Below are the volume per atom, formation energy and density of states near the Fermi level for 10 crystals of space group I-4m2 that contain selenium, calculated with PBEsol as implemented in VASP. The mean atomic mass column comes straight from the chemical formula rather than from the calculations.

| crystal | mean atomic mass (u) | volume per atom (Å³) | formation energy (eV/atom) | DOS within 0.2 eV of the Fermi level (states/eV per atom) |
|---|---|---|---|---|
| TiSeSN2 | 37.4 | 14.1 | -0.069 | 0.607 |
| HfSeSN2 | 63.5 | 15.4 | -0.214 | 0.548 |
| ZrSeSN2 | 46.1 | 15.6 | -0.182 | 0.529 |
| MgCu2SeS2 | 49.1 | 19.6 | -0.529 | 0.583 |
| ScGaGeSe4 | 71.9 | 22.0 | -0.718 | 0.285 |
| InGeSbSe4 | 89.3 | 24.8 | -0.247 | 0.212 |
| In2SnSe4 | 94.9 | 25.6 | -0.385 | 0.255 |
| In4Te2SeS | 103.2 | 26.4 | -0.340 | 0.421 |
| RbMn2AsSe | 69.8 | 27.1 | -0.019 | 0.603 |
| Sn5TeSe4 | 103.7 | 28.2 | -0.205 | 0.371 |

TiSeSN2 has the highest density of states near the Fermi level in the table at 0.607 states/eV per atom, while InGeSbSe4 has the lowest at 0.212 states/eV per atom. As a rough rule in this table, the mean atomic mass is lower for crystals whose density of states near the Fermi level is higher, although not every pair follows it. The trend breaks for RbMn2AsSe relative to ZrSeSN2, where a higher density of states near the Fermi level (0.603 states/eV per atom rather than 0.529 states/eV per atom) comes with a mean atomic mass that is higher, namely 69.8 u rather than 46.1 u. A further case that does not fit is Sn5TeSe4 compared with InGeSbSe4: even with the higher density of states near the Fermi level of the two, 0.371 states/eV per atom against 0.212 states/eV per atom, Sn5TeSe4 shows a higher mean atomic mass of 103.7 u, while InGeSbSe4 sits at 89.3 u. TiSeSN2 and RbMn2AsSe have nearly the same density of states near the Fermi level (0.607 states/eV per atom and 0.603 states/eV per atom), yet their mean atomic mass differs clearly, at 37.4 u and 69.8 u. Going down the group in the series TiSeSN2 0.607 states/eV per atom, ZrSeSN2 0.529 states/eV per atom, HfSeSN2 0.548 states/eV per atom, the density of states near the Fermi level neither rises nor falls consistently. Taking only the 3 crystals that contain indium, the average density of states near the Fermi level is 0.296 states/eV per atom, compared with 0.504 states/eV per atom for those that do not.